The minimum direct gaps in this table belong to 11 crystals that contain silicon and result from calculations with HSE06@PBE in GPAW. A separate r2SCAN relaxation fixed the crystal structures before this step. The mean atomic mass is not a result of the calculations. It follows directly from the formula.

| crystal | mean atomic mass (u) | minimum direct gap (eV) |
|---|---|---|
| Ru4Si3Ge (R3) | 70.15 | 0.4 |
| Sr2Si (Pnma) | 67.78 | 0.9 |
| Si5Ge3Sn2 (Cm) | 59.57 | 0.9 |
| Si3Ge (Pmma) | 39.22 | 1.2 |
| Si5Ge (Pmma) | 35.51 | 1.3 |
| Si2Ge (Imm2) | 42.93 | 1.6 |
| SnSiO4 (Fmmm) | 35.13 | 4.3 |
| ZrSiN2O (Cc) | 32.66 | 4.9 |
| Ca2SiO4 (Pnma) | 24.61 | 6.1 |
| Hf2SiGeO8 (I-4) | 48.81 | 6.8 |
| Si3GeO8 (P3) | 23.74 | 6.8 |

Split the table into the 5 crystals that contain oxygen and the rest. The mean minimum direct gap is 5.8 eV in the first group and 1.1 eV in the second. The minimum direct gap and the mean atomic mass mostly move in opposite directions: where the minimum direct gap is larger, the mean atomic mass is usually lower. Compare Hf2SiGeO8 and SnSiO4: the minimum direct gap is 6.8 eV for Hf2SiGeO8 and 4.3 eV for SnSiO4, while the mean atomic mass is 48.81 u and 35.13 u. So Hf2SiGeO8 has the larger minimum direct gap but a higher mean atomic mass.